# Computed electron affinity, ionisation energy, energy above the bulk and band gap for sheets that contain sulfur

Here are 19 sheets that contain sulfur. Their electron affinity, ionisation energy, energy above the bulk and band gap were calculated with PBE+D3(BJ) in GPAW 26.7.0.

| crystal | form | electron affinity (eV) | ionisation energy (eV) | energy above the bulk (J/m²) | band gap (eV) |
|---|---|---|---|---|---|
| Al2Cu2Bi2S3Cl8 | 2 layers | 4.91 | 6.2 | 0.24 | 1.293 |
| GeS2 | 4 layers | 4.51 | 5.6 | 0.32 | 1.126 |
| ZrSn3S8 | 2 layers | 5.86 | 6.6 | 0.35 | 0.746 |
| GeSnSe2S2 | 3 layers | 5.53 | 5.7 | 0.37 | 0.189 |
| TiSn4S10 | 2 layers | 5.82 | 6.5 | 0.37 | 0.644 |
| Au2WS4 | 2 layers | 4.19 | 5.1 | 0.38 | 0.891 |
| Bi2Se2S | 2 layers | 5.06 | 5.6 | 0.40 | 0.519 |
| Zr2HfS6 | single layer | 5.27 | 6.4 | 0.40 | 1.113 |
| HfS3 | single layer | 4.85 | 5.9 | 0.40 | 1.052 |
| ZrHf3Se3S5 | single layer | 5.21 | 5.8 | 0.41 | 0.638 |
| Zr2PtSnS8 | single layer | 5.41 | 6.3 | 0.41 | 0.931 |
| Cu2WS4 | single layer | 4.06 | 5.7 | 0.41 | 1.607 |
| ZrHfSe3S | single layer | 5.12 | 5.6 | 0.42 | 0.513 |
| ZrS2 | 5 layers | 5.44 | 6.3 | 0.43 | 0.823 |
| ZrHf2Ti2S10 | single layer | 5.52 | 6.1 | 0.44 | 0.600 |
| Pd3P2S8 | 3 layers | 4.72 | 6.2 | 0.45 | 1.476 |
| Zr2TiSe3S3 | single layer | 5.31 | 5.6 | 0.46 | 0.255 |
| CaBiS2F | single layer | 4.16 | 4.9 | 0.66 | 0.733 |
| CuH2SO5 | single layer | 6.22 | 6.8 | 0.70 | 0.614 |

A higher ionisation energy usually goes with a larger electron affinity. An exception: Pd3P2S8 has a higher ionisation energy than Zr2TiSe3S3 (6.2 eV, 5.6 eV), and still its electron affinity is smaller (4.72 eV, 5.31 eV). The electron affinity averages 5.66 eV over the 4 crystals that contain tin and 4.97 eV over the rest.